**Calculated electron affinity and band gap for films with (11-20) faces**

Below are 6 films with (11-20) faces. For each, the table gives electron affinity and band gap as calculated with PBE in GPAW 26.7.0 with local orbitals. The calculations use structures relaxed beforehand with r2SCAN.

| crystal | crystal structure | film | electron affinity (eV) | band gap (eV) |
|---|---|---|---|---|
| MgGeN2(11-20) | R3m | 9.6 Å | 4.143 | 0.74 |
| ZnCd2TeSe2(11-20) | P3m1 | 8.8 Å | 4.054 | 1.49 |
| CaCd2P2(11-20) | P-3m1 | 6.5 Å | 4.011 | 0.49 |
| Si3Ge(11-20) | R3m | 15.5 Å, H-capped | 3.518 | 0.91 |
| SrGaSiH(11-20) | P3m1 | 4.2 Å | 3.144 | 0.71 |
| Ba2PCl(11-20) | R-3m | 9.2 Å | 1.786 | 1.21 |

The band gap of ZnCd2TeSe2(11-20) is 1.49 eV, the largest here. The band gap of CaCd2P2(11-20) is 0.49 eV, the smallest here. Band gap says little about electron affinity in this set. No clear pattern shows.